# Calculated mean nearest-neighbour distance, maximum atomic spin moment, work function and density of states near the Fermi level of films with (10-10) faces

We start from a table of 7 films with (10-10) faces. For each one it gives the mean nearest-neighbour distance, maximum atomic spin moment, work function and density of states near the Fermi level, as calculated with PBE in VASP.

```
crystal              crystal structure                     film  mean nearest-neighbour distance (Å)  max. spin moment of an atom (μB)  work function (eV)  DOS within 0.2 eV of the Fermi level (states/eV per atom)
Mn3Zn3Te4Se2(10-10)                  –  11 Å, Se at the surface                               2.7821                             4.207                4.95                                                      0.313
Zn3CuO4(10-10)                       –  11 Å, Cu at the surface                               1.9393                             0.398                5.96                                                      0.325
Cr3Sb2As(10-10)                      –  10 Å, As at the surface                               2.6555                             3.128                4.73                                                      0.544
Co2Pd(10-10)                 CdI2 type                    4.6 Å                               2.3861                             1.936                4.66                                                      1.036
CoPd(10-10)                       R-3m                    5.4 Å                               2.4843                             2.003                4.64                                                      1.207
NiPd(10-10)                       R-3m                    6.2 Å                               2.5001                             0.876                4.88                                                      1.583
Ni2Pd(10-10)                 CdI2 type                    6.9 Å                               2.4525                             0.856                4.83                                                      1.659
```

As a rule, the mean nearest-neighbour distance and the maximum atomic spin moment rise together here, although the rule need not hold for every pair. A case that runs against it is NiPd(10-10), whose mean nearest-neighbour distance of 2.5001 Å exceeds the 2.3861 Å of Co2Pd(10-10), while its maximum atomic spin moment of 0.876 μB is smaller than the value for Co2Pd(10-10), 1.936 μB.